The table lists the lattice parameter a, product of resistivity and mean free path and Drude plasma energy of 6 crystals of the CsCl type. All values were calculated with WC in SIESTA.

| crystal | a (Å) | resistivity × mean free path (×10⁻¹⁶ Ω m²) | Drude plasma energy (eV) |
|---|---|---|---|
| MgAu | 3.27 | 8.82 | 8.877 |
| MgTl | 3.65 | 8.93 | 8.832 |
| MgAg | 3.29 | 9.13 | 8.559 |
| LuMg | 3.67 | 10.21 | 4.596 |
| YMg | 3.76 | 11.62 | 3.676 |
| SrTl | 4.04 | 13.88 | 5.506 |

The largest lattice parameter a in the table belongs to SrTl, with 4.04 Å. The smallest belongs to MgAu, with 3.27 Å. Where the product of resistivity and mean free path is larger, the lattice parameter a is mostly larger too. MgAg and MgTl go against this tendency. MgAg has the larger product of resistivity and mean free path, 9.13 ×10⁻¹⁶ Ω m² against 8.93 ×10⁻¹⁶ Ω m². Yet its lattice parameter a is smaller, 3.29 Å against 3.65 Å.